### Calculated band gaps of crystals of space group P3m1 that contain selenium

None of the numbers below were measured. The band gaps of these 12 crystals of space group P3m1 that contain selenium were calculated with PBE0@PBE in GPAW. For the geometry, an earlier relaxation with PBE was used. The mean atomic mass is simply worked out from the formula, not calculated like the other properties.

| crystal | mean atomic mass (u) | band gap (eV) |
|---|---|---|
| CdPbTeSe | 132 | 1.8 |
| MgZn3Se2S2 | 55 | 3.2 |
| ZnPbSe2 | 108 | 1.9 |
| Pb8Te3Se4S | 149 | 2.0 |
| BeCd3Te2Se2 | 95 | 1.8 |
| Mg3Se2S | 44 | 4.2 |
| ZnCd2SeS2 | 72 | 2.2 |
| GeSn2Te2Se | 107 | 1.1 |
| MgCd2SeS2 | 65 | 2.6 |
| LiYSeO | 48 | 3.3 |
| Cd4Te3Se | 114 | 1.7 |
| Cd3HgSeS3 | 89 | 1.6 |

No crystal in the table exceeds the band gap of Mg3Se2S, at 4.2 eV, and none falls below that of GeSn2Te2Se, at 1.1 eV. A larger band gap mostly comes with a lower mean atomic mass. The trend does not hold for Pb8Te3Se4S and Cd3HgSeS3. With 2.0 eV against 1.6 eV, Pb8Te3Se4S is the one whose band gap is larger, but its mean atomic mass is higher (149 u against 89 u). The same thing happens with CdPbTeSe and GeSn2Te2Se. With 1.8 eV, CdPbTeSe has the larger band gap of the two (GeSn2Te2Se has 1.1 eV), and still its mean atomic mass is higher, at 132 u against 107 u for GeSn2Te2Se. Averaged over the 3 crystals that contain magnesium, the band gap is 3.3 eV. Averaged over all the others, it is 1.9 eV.